Calculated formation energy, effective electron mass and shear modulus of crystals of space group P6_3/mmc

This step of the workflow collects the formation energy, effective electron mass and shear modulus of 12 crystals of space group P6_3/mmc, each calculated with PBEsol using VASP 6.6.1.

| crystal | formation energy (eV/atom) | electron mass (mₑ) | shear modulus (GPa) |
|---|---|---|---|
| MgAgBO3 | -1.953 | 0.334 | 29 |
| SrHCl | -1.561 | 0.609 | 26 |
| LaLuO3 | -3.554 | 0.428 | 60 |
| AlAgO2 | -2.062 | 0.499 | 64 |
| YAuO2 | -2.305 | 0.432 | 28 |
| Ca3BPO3 | -2.435 | 0.304 | 46 |
| NaTaO2 | -2.320 | 2.859 | 114 |
| Cs3AgO | -0.614 | 0.594 | 4 |
| RbNiCl3 | -1.222 | 2.719 | 7 |
| GaCuS2 | -0.387 | 0.286 | 20 |
| RbMgBO3 | -2.361 | 0.408 | 50 |
| KBeSb | -0.217 | 0.465 | 25 |

Across most of the table, the crystals with a higher formation energy are the ones with a lower shear modulus. One exception is AlAgO2 compared with Ca3BPO3: its formation energy is higher, -2.062 eV/atom against -2.435 eV/atom, but its shear modulus of 64 GPa is higher than the 46 GPa of Ca3BPO3. Another case that does not follow the tendency is NaTaO2 compared with LaLuO3. With -2.320 eV/atom, NaTaO2 has the higher formation energy of the two, against -3.554 eV/atom for LaLuO3, but its shear modulus of 114 GPa is higher than the 60 GPa found for LaLuO3. The crystals YAuO2 and NaTaO2 have nearly the same formation energy, -2.305 eV/atom and -2.320 eV/atom, but clearly different values of the shear modulus, 28 GPa and 114 GPa.